Calculated mean nearest-neighbour distance and density for crystals of space group P4/mmm

The table below gives the mean nearest-neighbour distance and density of 10 crystals of space group P4/mmm, calculated with PBEsol in the unnamed code. The mean atomic mass is not a result of the calculations. It follows directly from the formula.

| crystal | mean nearest-neighbour distance (Å) | density (g/cm³) | mean atomic mass (u) |
|---|---|---|---|
| InSn | 3.3247 | 7.46 | 116.8 |
| LiMg | 2.9560 | 1.30 | 15.6 |
| In6Pd | 2.8940 | 7.89 | 113.6 |
| Mg2ZnCdSe4 | 2.7314 | 5.51 | 67.8 |
| PtMo | 2.6969 | 16.22 | 145.5 |
| Li2BrCl | 2.6210 | 2.96 | 32.3 |
| KNaTa2S6 | 2.5925 | 4.64 | 61.6 |
| CaCuS2 | 2.4404 | 3.62 | 41.9 |
| Sr2HfRuO6 | 2.1455 | 7.15 | 55.1 |
| Ru2SnPb3O9 | 2.1334 | 9.51 | 72.4 |

There is no clear connection between the mean nearest-neighbour distance and the mean atomic mass of these crystals.